**Density and formation energy in crystals of two elements**

The table below lists the density and formation energy of 8 crystals of two elements, all calculated with rMS-RPBEl in VASP.

| crystal | structure | density (g/cm³) | formation energy (eV/atom) |
|---|---|---|---|
| Ta2C | Fd-3m | 15.0 | -0.46 |
| FeSi2 | P4/mmm | 5.0 | -0.35 |
| Mo2N | P-31m | 9.3 | -0.14 |
| Ti3Mo2 | R-3m | 6.8 | -0.10 |
| IrMo3 | Pm-3n | 13.1 | -0.10 |
| Sn3Bi | I-42d | 8.1 | 0.02 |
| GeSn3 | I-42d | 7.1 | 0.07 |
| CuAg3 | Cu3Au type | 10.1 | 0.07 |

In this table, the formation energy and the density show no clear relation to each other. Among the crystals in the table, Ta2C has the highest density, at 15.0 g/cm³, and FeSi2 the lowest, at 5.0 g/cm³.